This memo covers 13 crystals that contain copper. Their density and volume per atom were calculated with CP2K 2026.2 using LDA, and the results are tabulated below. Unlike the other columns, the mean atomic mass is fixed by the formula and not calculated.

```json
[
  {"crystal": "Ga2InCuO4", "structure": "P-6m2", "density (g/cm³)": 6.8, "mean atomic mass (u)": 48, "volume per atom (Å³)": 11.59},
  {"crystal": "TiAlCu6", "structure": "Pmm2", "density (g/cm³)": 8.0, "mean atomic mass (u)": 57, "volume per atom (Å³)": 11.88},
  {"crystal": "CuScO2", "structure": "R-3m", "density (g/cm³)": 4.8, "mean atomic mass (u)": 35, "volume per atom (Å³)": 12.22},
  {"crystal": "InNi3Cu3Bi", "structure": "Pm", "density (g/cm³)": 10.7, "mean atomic mass (u)": 86, "volume per atom (Å³)": 13.36},
  {"crystal": "YCuO2", "structure": "P6_3/mmc", "density (g/cm³)": 5.2, "mean atomic mass (u)": 46, "volume per atom (Å³)": 14.67},
  {"crystal": "Cu2GeS3", "structure": "Imm2", "density (g/cm³)": 4.7, "mean atomic mass (u)": 49, "volume per atom (Å³)": 17.47},
  {"crystal": "CuSe", "structure": "P4/nmm", "density (g/cm³)": 6.6, "mean atomic mass (u)": 71, "volume per atom (Å³)": 17.91},
  {"crystal": "Cu3SbS4", "structure": "I-42m", "density (g/cm³)": 4.9, "mean atomic mass (u)": 55, "volume per atom (Å³)": 18.61},
  {"crystal": "In3CuAg2Sn2", "structure": "Pm", "density (g/cm³)": 8.5, "mean atomic mass (u)": 108, "volume per atom (Å³)": 21.03},
  {"crystal": "GaCuSe2", "structure": "I-42d", "density (g/cm³)": 5.7, "mean atomic mass (u)": 73, "volume per atom (Å³)": 21.10},
  {"crystal": "CdCu2GeSe4", "structure": "I-42m", "density (g/cm³)": 5.9, "mean atomic mass (u)": 79, "volume per atom (Å³)": 22.16},
  {"crystal": "In2CuAgSe4", "structure": "I-4", "density (g/cm³)": 5.9, "mean atomic mass (u)": 90, "volume per atom (Å³)": 25.11},
  {"crystal": "ZnCu2GeTe4", "structure": "I-4", "density (g/cm³)": 6.1, "mean atomic mass (u)": 97, "volume per atom (Å³)": 26.25}
]
```

The largest volume per atom belongs to ZnCu2GeTe4 (26.25 Å³) and the smallest to Ga2InCuO4 (11.59 Å³). The data suggest that the mean atomic mass is generally higher for crystals with a larger volume per atom. This does not hold for every pair. Cu3SbS4 has the larger volume per atom (18.61 Å³ against 13.36 Å³ for InNi3Cu3Bi), yet its mean atomic mass is lower: 55 u against 86 u. Although the volume per atom of In3CuAg2Sn2 (21.03 Å³) is close to that of GaCuSe2 (21.10 Å³), their mean atomic masses differ markedly: 108 u against 73 u. Splitting the table, the 3 crystals that contain oxygen give a mean volume per atom of 12.83 Å³ and the others 19.49 Å³.

The calculations do not indicate which of these crystals can be made. Some have so far been described only on paper.